# Computed density and volume per atom, crystals that contain zinc

The table lists the density and volume per atom of 7 crystals that contain zinc, calculated with vdW-DF2 in SIESTA. Unlike the other columns, the mean atomic mass is fixed by the formula alone.

\begin{tabular}{lrrrr}
\hline
crystal & structure & mean atomic mass (u) & density (g/cm³) & volume per atom (Å³) \\
\hline
Ta2Zn2O7 & C2/m & 54.97 & 6.4 & 14.352 \\
ZnO & P4/nmm & 40.69 & 4.6 & 14.630 \\
Mg3Zn5O8 & Pm & 32.99 & 4.1 & 13.504 \\
Mg3Zn5O8 & Amm2 & 32.99 & 4.1 & 13.508 \\
Ca3ZnO4 & P-43m & 31.20 & 3.0 & 17.173 \\
Li2ZnCdF6 & R3 & 30.57 & 4.3 & 11.723 \\
ZnBe3O4 & Amm2 & 19.55 & 3.6 & 9.061 \\
\hline
\end{tabular}

Of all entries, Ta2Zn2O7 has the highest density (6.4 g/cm³). The lowest belongs to Ca3ZnO4 (3.0 g/cm³). Most crystals with a higher mean atomic mass also show a higher density. One exception is Mg3Zn5O8 (Pm) against Li2ZnCdF6: Mg3Zn5O8 (Pm) has the higher mean atomic mass (32.99 u against 30.57 u), yet its density is lower (4.1 g/cm³ against 4.3 g/cm³). The heavier atoms of Mg3Zn5O8 (Pm) would raise its density. Its volume per atom of 13.504 Å³, against 11.723 Å³ for Li2ZnCdF6, lowers it by more. Density being mean atomic mass divided by volume per atom, Mg3Zn5O8 (Pm) ends up the less dense crystal.